Scope: 11 crystals that contain lead. Quantities: formation energy, band gap and mean nearest-neighbour distance. Method: LDA, run in ABINIT 10.8.3.

<table>
<tr><th>crystal</th><th>formation energy (eV/atom)</th><th>band gap (eV)</th><th>mean nearest-neighbour distance (Å)</th></tr>
<tr><td>WPbO4 (I4_1/a)</td><td>-2.19</td><td>3.01</td><td>1.9084</td></tr>
<tr><td>CaMo2PbO8 (I-4)</td><td>-2.46</td><td>2.42</td><td>1.8872</td></tr>
<tr><td>CdPb2SeS2 (P-3m1)</td><td>-0.56</td><td>0.37</td><td>2.8329</td></tr>
<tr><td>PbSb2O6 (P-31m)</td><td>-1.65</td><td>1.88</td><td>2.0540</td></tr>
<tr><td>SrTi2PbO6 (Fm-3m)</td><td>-3.11</td><td>1.94</td><td>2.0944</td></tr>
<tr><td>YCu2Pb (Heusler)</td><td>-0.22</td><td>0.00</td><td>2.8479</td></tr>
<tr><td>SrW2PbO8 (I-4)</td><td>-2.60</td><td>3.33</td><td>1.9041</td></tr>
<tr><td>Ta2PbO6 (P-31m)</td><td>-2.86</td><td>2.55</td><td>2.0280</td></tr>
<tr><td>SrHf2PbO6 (P4/mmm)</td><td>-3.32</td><td>3.31</td><td>2.1904</td></tr>
<tr><td>Mg3PbB (Pm-3m)</td><td>0.17</td><td>0.00</td><td>2.4792</td></tr>
<tr><td>Si2SnPbO8 (Cmmm)</td><td>-2.17</td><td>1.17</td><td>1.8283</td></tr>
</table>

As a rule, the formation energy is lower for the crystals whose band gap is larger. One exception is WPbO4 against SrTi2PbO6: WPbO4 has the larger band gap (3.01 eV against 1.94 eV), yet its formation energy is higher (-2.19 eV/atom against -3.11 eV/atom). The 8 crystals that contain oxygen have a mean band gap of 2.45 eV. The others average 0.12 eV.

Some of these crystals exist only on paper, and calculations of this kind do not show which ones can be made.